**Calculated mean nearest-neighbour distances for crystals of space group R3m**

We calculated mean nearest-neighbour distances for 11 crystals of space group R3m with PBE in SIESTA, and the results are collected in the table below. Mean atomic mass is listed for reference only. It comes from the formula, not from the calculations.

| crystal | mean atomic mass (u) | mean nearest-neighbour distance (Å) |
|---|---|---|
| CaMg2P2O8 | 21.4 | 1.6898 |
| B2AsN | 27.6 | 1.7327 |
| B2SbN | 39.3 | 1.7997 |
| VNiF | 42.9 | 2.1907 |
| AlCdAuO4 | 57.2 | 2.0349 |
| Ga3BAs4 | 65.0 | 2.3466 |
| AlCdAuS4 | 66.4 | 2.4735 |
| CoCu4AgSn2 | 82.3 | 2.6098 |
| Si2Sn3 | 82.5 | 2.6118 |
| HfSiGe2 | 88.0 | 2.4930 |
| Cd2TeS | 96.1 | 2.6483 |

In most cases a higher mean atomic mass goes along with a larger mean nearest-neighbour distance. AlCdAuO4 goes against this: its mean atomic mass is higher than that of VNiF (57.2 u against 42.9 u), yet its mean nearest-neighbour distance is smaller (2.0349 Å against 2.1907 Å). Cd2TeS comes out on top for mean nearest-neighbour distance with 2.6483 Å, while CaMg2P2O8 sits at the bottom with 1.6898 Å.